### Calculated lattice parameter c and density of crystals of space group P4mm that contain fluorine

Calculations with PET-MAD-S 1.6 in UPET gave the lattice parameter c and density of 11 crystals of space group P4mm that contain fluorine, which are listed in the table.

| crystal | c (Å) | density (g/cm³) |
|---|---|---|
| Ba2BrClF2 | 7.421 | 4.826 |
| La2BiClF2 | 7.214 | 6.821 |
| BaSrZn2N2F2 | 8.690 | 5.776 |
| SnPbCl2F2 | 7.275 | 6.008 |
| La2SbClF2 | 7.116 | 5.888 |
| CsTlBrF | 7.187 | 5.005 |
| Ba2IBrF2 | 8.015 | 5.178 |
| Ba2Cd2BiAsF2 | 9.877 | 6.765 |
| Zr2Ge2PF | 7.817 | 6.148 |
| La2AsClF2 | 6.938 | 5.788 |
| BaSrCu2S2F2 | 8.912 | 5.285 |

Sorting by the lattice parameter c did not bring the density into any clear order here. The lattice parameter c hardly differed between La2BiClF2 (7.214 Å) and CsTlBrF (7.187 Å), while the density did: 6.821 g/cm³ against 5.005 g/cm³. The density was highest for La2BiClF2, with 6.821 g/cm³, and lowest for Ba2BrClF2, with 4.826 g/cm³. The 3 crystals that contain bromine had a mean density of 5.003 g/cm³. The others had a mean of 6.060 g/cm³.